## Crystals that contain phosphorus: band gap, effective hole mass and effective electron mass

This table reports calculated band gap, effective hole mass and effective electron mass for 10 crystals that contain phosphorus. The calculations were made with PW91 in GPAW 26.7.0. Before these calculations, I relaxed the crystal structures with PBE. Unlike the other columns, the mean atomic mass was not calculated but derived from the formula of each crystal.

```
crystal,structure,band gap (eV),hole mass (mₑ),electron mass (mₑ),mean atomic mass (u)
Al3GaIn4As2P6,Pm,0.4,0.15,0.07,59.10
Ga5AsP4,Imm2,1.2,0.19,0.08,54.74
K2Pb2SbP,P3m1,0.3,0.24,0.27,107.55
Ga2BP3,Pm,0.8,0.24,0.31,40.53
SnPTe3,P2_1/c,0.5,1.21,0.34,106.50
Al6AsP5,P3m1,1.6,0.39,0.35,32.64
Al3GaB2P6,Pm,0.9,0.31,0.40,29.84
AlGaBP3,Pm,0.9,0.28,0.48,33.41
AlGa3B2P6,Pm,0.9,0.25,0.49,36.97
Li2TaPO6,R3,3.6,2.64,1.23,32.18
```

- The band gap ranges from 0.3 eV for K2Pb2SbP to 3.6 eV for Li2TaPO6.
- As a tendency, the mean atomic mass and the band gap run in opposite directions: the crystals whose mean atomic mass is higher mostly have a band gap that is smaller.
- Compared with Al3GaB2P6, Ga5AsP4 has a higher mean atomic mass, 54.74 u against 29.84 u. Its band gap, however, is larger: 1.2 eV for Ga5AsP4 and 0.9 eV for Al3GaB2P6.